### Crystals of space group P-6m2: density, minimum direct gap and volume per atom

Calculations with LAK, run in VASP 6.6.1, provide the density, minimum direct gap and volume per atom of the 14 crystals of space group P-6m2 listed below.

```
crystal    density (g/cm³)  minimum direct gap (eV)  volume per atom (Å³)
SrPt2PbO6             8.89                    1.859                 14.58
SrHf2PbO6             7.90                    3.247                 15.71
SrSn2PbO6             6.75                    3.184                 15.46
Tl3BrCl2              5.88                    2.799                 35.96
SrTi2PbO6             5.83                    2.184                 13.87
Ag3BrCl2              5.42                    1.548                 24.20
LuSc2AlO6             5.24                    4.257                 12.30
GaAlN2                4.86                    2.699                 10.65
YAlN2                 4.19                    0.979                 14.25
KCdGeO3F              3.93                    1.457                 17.57
SiGe                  3.77                    1.091                 22.15
ScAlN2                3.47                    2.479                 11.97
KSrGeO3F              3.27                    3.012                 19.33
SiGeO4                2.39                    4.749                 19.05
```

The extremes of the volume per atom in this set are Tl3BrCl2, at 35.96 Å³, and GaAlN2, at 10.65 Å³, the former being the largest and the latter the smallest. In these data the volume per atom shows no consistent dependence on the minimum direct gap.